**Calculated mean nearest-neighbour distance and estimated Vickers hardness of crystals of space group P31m that contain nitrogen**

Below are 15 crystals of space group P31m that contain nitrogen with their mean nearest-neighbour distance and estimated Vickers hardness, calculated with MACE-MPA-0 using MACE.

```
crystal,mean nearest-neighbour distance (Å),estimated Vickers hardness (GPa)
Al3Ga2InN6,1.9353,14.7
B6P5N,1.8428,14.6
Ga6P5N,2.2161,6.2
In6As3P2N,2.4473,3.5
Al6As3P2N,2.2176,5.1
Al2Ga3InAs3N3,2.1113,5.4
B6AsP2N3,1.7066,13.9
Al6As3PN2,2.1269,5.3
AlGa5N6,1.9383,15.5
Al5InN6,1.9182,15.0
Al2Ga3InP3N3,2.0794,6.9
Al5GaN6,1.9084,16.4
Ga6PN5,2.0061,10.6
B6As2PN3,1.7140,13.4
AlIn5N6,2.0657,8.9
```

On the whole, the mean nearest-neighbour distance drops as the estimated Vickers hardness rises, though not in every case. AlGa5N6 and B6As2PN3 go against this. AlGa5N6 has the higher estimated Vickers hardness (15.5 GPa against 13.4 GPa), yet its mean nearest-neighbour distance is larger (1.9383 Å against 1.7140 Å).

These calculations do not show whether all of these crystals can be made. Some of them exist only on paper.